A look at minimum direct gap and effective electron mass in crystals that contain boron

For 12 crystals that contain boron, we calculated the minimum direct gap and effective electron mass. The calculations used PBE and were carried out in VASP 6.6.1. The geometries used here were relaxed in advance with PBEsol. No calculation was needed for the mean atomic mass. The chemical formula fixes it.

| crystal | mean atomic mass (u) | minimum direct gap (eV) | electron mass (mₑ) |
|---|---|---|---|
| GaIn2BN4 (Pm) | 45.78 | 0.8 | 0.147 |
| InBN2 (R3m) | 38.41 | 0.9 | 0.176 |
| Ga2B3P5 (Imm2) | 32.67 | 0.7 | 0.362 |
| B6PN5 (P31m) | 13.82 | 3.6 | 0.411 |
| AlBN2 (R3m) | 16.45 | 3.9 | 0.428 |
| Sc3AlBN5 (Cm) | 24.27 | 1.2 | 0.550 |
| Sc2InBN4 (R-3m) | 33.95 | 2.0 | 0.602 |
| Sr2MgB2S6 (C2/m) | 37.59 | 1.7 | 0.808 |
| Sc2GaBN4 (Pm) | 28.31 | 1.9 | 0.816 |
| Al5B3N8 (Pm) | 17.46 | 3.9 | 0.846 |
| Y2GaBN4 (Pm) | 39.30 | 1.9 | 1.011 |
| ScB4N5 (R3m) | 15.82 | 2.1 | 2.795 |

Among the crystals, 3 contain aluminium. Their mean minimum direct gap is 3.0 eV, compared with 1.7 eV for the others. Look down the table, and a pattern appears. A higher mean atomic mass generally goes with a smaller minimum direct gap. Y2GaBN4 and Ga2B3P5 break the pattern. The mean atomic mass of Y2GaBN4, 39.30 u, is higher than the 32.67 u of Ga2B3P5. Even so, its minimum direct gap is larger: 1.9 eV against 0.7 eV.